The band gap, ionisation energy and electron affinity of films that contain phosphorus

The table below gives the band gap, ionisation energy and electron affinity of 10 films that contain phosphorus, calculated with rSCAN in VASP. The crystal structures were relaxed beforehand with a different method, r2SCAN.

```
crystal         crystal structure    film  band gap (eV)  ionisation energy (eV)  electron affinity (eV)
B2PN(11-20)                   R3m  10.1 Å            0.2                   4.958                    4.74
In3SbP2(010)                 Imm2  12.9 Å            0.7                   4.844                    4.12
Al2PN(100)                  P-4m2  16.0 Å            1.0                   5.062                    4.06
Ga5As3P2(100)                Imm2   7.9 Å            1.4                   5.411                    4.04
AlB3P2N2(010)                  Cm   7.6 Å            1.0                   5.040                    4.01
GaInP2(11-20)                 R3m   8.0 Å            1.6                   5.600                    3.98
Al3AsPN(11-20)               P3m1   7.3 Å            1.7                   5.563                    3.89
Al4As3P(010)                   Cm   9.9 Å            2.0                   5.828                    3.81
SrCaPCl(110)               P4/mmm  15.2 Å            0.9                   3.491                    2.57
Sr3P4(010)                   Fdd2  12.9 Å            1.1                   3.398                    2.28
```

On the whole, band gap and ionisation energy move in the same direction here. Crystals with a larger band gap mostly show a higher ionisation energy. A counterexample is Sr3P4(010), which has a larger band gap than B2PN(11-20) (1.1 eV against 0.2 eV) and still an ionisation energy that is lower (3.398 eV against 4.958 eV).